For 15 crystals that contain nickel, I give the transverse speed of sound and volume per atom below. These are calculated values, obtained with PET-OMat-S as implemented in UPET.

| crystal | transverse speed of sound (km/s) | volume per atom (Å³) |
|---|---|---|
| Ni3Pd (R-3m) | 2.87 | 12.09 |
| GdCoNi4 (Cmmm) | 2.70 | 13.71 |
| FeNi2Ir3 (P3m1) | 2.73 | 12.87 |
| MnCoNi2B2 (Cm) | 3.45 | 8.96 |
| Al4Co3Ni (R3) | 3.42 | 12.16 |
| CoNi2PtSi2Ge2 (Pm) | 2.71 | 13.62 |
| Al5CoNiPt2Ru (Amm2) | 2.66 | 13.34 |
| Al2NiRu (Heusler) | 3.48 | 12.77 |
| MnFeNi9Pt (P3m1) | 2.98 | 11.51 |
| In2Ni6BiSb (Pmm2) | 2.16 | 16.26 |
| ZnNiSb2 (P-3m1) | 1.95 | 20.23 |
| Co2NiPtGe4 (Pm) | 2.44 | 14.28 |
| Li3CoNi5Ge3 (Imm2) | 2.23 | 11.31 |
| NiPd2Pt (Pmm2) | 2.02 | 14.36 |
| InNiAgPd (P3m1) | 1.64 | 16.71 |

Where the volume per atom is larger, the transverse speed of sound is usually lower. FeNi2Ir3 and Li3CoNi5Ge3 do not fit the tendency. With 12.87 Å³ against 11.31 Å³, FeNi2Ir3 has the larger volume per atom, while its transverse speed of sound of 2.73 km/s is higher than the 2.23 km/s of Li3CoNi5Ge3.